Calculated maximum gap near the Fermi level and maximum atomic spin moment for point defects in crystals that contain titanium

Here are 7 point defects in crystals that contain titanium with their maximum gap near the Fermi level and maximum atomic spin moment. Every value comes from an LDA+U calculation in SIESTA. Structure relaxation was done first, with r2SCAN, and the values here build on those structures.

| crystal | crystal structure | defect | max. gap near the Fermi level (eV) | max. spin moment of an atom (μB) |
|---|---|---|---|---|
| HfTiO4 | P2_12_12 | Ga-doped, cell of 24 atoms | 2.94 | 0.170 |
| Zr2HfTiO8 | I-42m | V-doped, cell of 60 atoms | 2.01 | 1.117 |
| TiZnO3 | R3c | In-doped, cell of 40 atoms | 3.06 | 0.152 |
| TiNiO3 | R-3 | Al-doped, cell of 40 atoms | 2.39 | 1.658 |
| HfTiPb2O6 | I4mm | 12.5% Bi | 2.08 | 0.390 |
| PbTiO3 | P4mm | 25% In | 0.84 | 0.466 |
| BaTiO3 | P4mm | 25% Mg | 2.63 | 0.182 |

The largest maximum gap near the Fermi level belongs to In-doped TiZnO3, at 3.06 eV, and the smallest maximum gap near the Fermi level to PbTiO3 with 25% In, at 0.84 eV. Crystals with a larger maximum atomic spin moment tend to have a smaller maximum gap near the Fermi level, though not in every case. Take Al-doped TiNiO3 and PbTiO3 with 25% In: the maximum atomic spin moment is larger for Al-doped TiNiO3 (1.658 μB against 0.466 μB), but the maximum gap near the Fermi level is larger (2.39 eV against 0.84 eV).